We calculated the longitudinal speed of sound, shear modulus and Poisson's ratio of 13 crystals that contain oxygen with SevenNet-0+D3(BJ). The runs were done in SevenNet. The table shows the results.

```
crystal      structure  longitudinal speed of sound (km/s)  shear modulus (GPa)  Poisson's ratio
BaHfSO2         P4/mmm                               5.929                 74.6             0.28
Li4Si3GeO10         P1                               6.880                 41.3             0.26
SrCaZr2O6         Cmmm                               7.393                 86.8             0.26
Rb2NiO2         I4/mmm                               3.238                 11.3             0.31
Si3SnO8             P2                               8.787                126.9             0.27
BSbO4              I-4                               3.917                 20.9             0.25
TiO2          I4_1/amd                               8.035                 49.2             0.38
YScSiGeO7           P1                               6.866                 49.5             0.33
Ba2Hf2S5O       I4/mmm                               4.820                 40.9             0.29
TaNbGa2O8           P2                               6.441                 73.6             0.33
AlGaIn2O6          R-3                               6.210                 77.0             0.28
In4SiGe3O14       R-3m                               6.951                 81.9             0.33
CaHfTiPbO6          Pm                               4.972                 48.0             0.31
```

The shear modulus is highest for Si3SnO8 (126.9 GPa) and lowest for Rb2NiO2 (11.3 GPa). The shear modulus and the longitudinal speed of sound tend to rise together. A higher shear modulus mostly goes with a higher longitudinal speed of sound. BaHfSO2 is an exception. Its shear modulus is higher than that of Li4Si3GeO10 (74.6 GPa against 41.3 GPa). But its longitudinal speed of sound is lower: 5.929 km/s against 6.880 km/s.